Calculated outward shift of the neighbours and maximum shift of a host atom of point defects in crystals that contain tellurium

The table below lists the outward shift of the neighbours and maximum shift of a host atom of 15 point defects in crystals that contain tellurium, which I calculated with Stillinger-Weber in LAMMPS 22 Jul 2025.

| crystal | crystal structure | defect | mean outward shift of neighbours (Å) | max. shift of a host atom (Å) |
|---|---|---|---|---|
| Zn7TeSe2S4 | R3m | Zn vacancy (site 4 of 7), cell of 41 atoms | -0.212 | 0.28 |
| Cd5Te4S | R3m | Cd vacancy (site 2 of 5), cell of 29 atoms | 0.182 | 0.25 |
| Cd4HgTe4Se | Imm2 | Cd vacancy (next to 1 Se and 3 Te), cell of 29 atoms | -0.348 | 0.56 |
| Zn5Te2Se2S | R3m | Se-on-Te antisite (site 1 of 2), cell of 30 atoms | -0.132 | 0.16 |
| Zn2TeSe | R3m | Te-on-Se antisite, +0.5% biaxial strain in the (0001) plane, cell of 28 atoms | 0.129 | 0.13 |
| ZnCd4Te3S2 | R3m | S-on-Te antisite (next to 3 Cd and 1 Zn), cell of 30 atoms | -0.192 | 0.26 |
| Hg3TeS2 | P3m1 | S-on-Te antisite, cell of 24 atoms | -0.179 | 0.22 |
| Zn4Te3Se | R3m | Zn vacancy (site 4 of 4), cell of 31 atoms | -0.375 | 0.41 |
| Cd5HgTeSe5 | P3m1 | Te-on-Se antisite (site 5 of 5), cell of 36 atoms | 0.121 | 0.13 |
| ZnHg4Te5 | R3m | Hg vacancy (site 3 of 4), cell of 29 atoms | -0.575 | 0.61 |
| Zn4Cd2Te3S3 | Cm | Cd vacancy (next to 2 S and 2 Te), cell of 35 atoms | -0.182 | 0.46 |
| Zn7HgTe2S6 | P3m1 | Te-on-S antisite (site 2 of 6), cell of 48 atoms | 0.198 | 0.20 |
| Zn5HgTe6 | P3m1 | Te vacancy (site 4 of 6), cell of 35 atoms | -0.126 | 0.16 |
| Zn5TeSeS3 | R3m | Te-on-S antisite (site 2 of 3), cell of 30 atoms | 0.199 | 0.21 |
| Cd3HgTe3S | P3m1 | Te-on-S antisite, cell of 32 atoms | 0.165 | 0.19 |

Where the outward shift of the neighbours is larger, the maximum shift of a host atom is mostly smaller. I would point to the Cd vacancy in Cd5Te4S and the Se-on-Te antisite in Zn5Te2Se2S as a case that goes against this. Although the Cd vacancy in Cd5Te4S has the larger outward shift of the neighbours (0.182 Å, compared with -0.132 Å), its maximum shift of a host atom (0.25 Å) is larger than that of the Se-on-Te antisite in Zn5Te2Se2S (0.16 Å).